Crystals of three elements: calculated longitudinal speed of sound, elastic constant C12 and Poisson's ratio

Here we look at 10 crystals of three elements. Their longitudinal speed of sound, elastic constant C12 and Poisson's ratio, as listed below, are results of calculations with GFN1-xTB, performed in tblite.

```
crystal,structure,longitudinal speed of sound (km/s),C12 (GPa),Poisson's ratio
Al2InP3,I-4m2,5.98,37.1,0.3061
Al5As3P2,R3m,5.83,47.5,0.2974
Al2AsP,P2_13,5.80,41.5,0.2712
Be4Te3Se,P-4m2,5.72,24.1,0.2192
AlGa3O6,R3,5.65,126.8,0.4171
Ga2InP3,P3m1,5.36,46.6,0.2894
Ga7As5P2,R3m,4.69,38.6,0.2703
In4AsP3,P-43m,4.38,54.0,0.3469
SiGe3Sn2,P3m1,4.18,61.2,0.3719
In2AsP,R3m,4.10,47.7,0.3541
```

- The elastic constant C12 ranges from 24.1 GPa for Be4Te3Se to 126.8 GPa for AlGa3O6.
- In most cases, a crystal whose elastic constant C12 is higher also has a Poisson's ratio that is higher.
- The trend does not hold for Al2AsP and Al2InP3. Although the elastic constant C12 of Al2AsP is higher (41.5 GPa compared with 37.1 GPa), its Poisson's ratio of 0.2712 is lower than the 0.3061 of Al2InP3.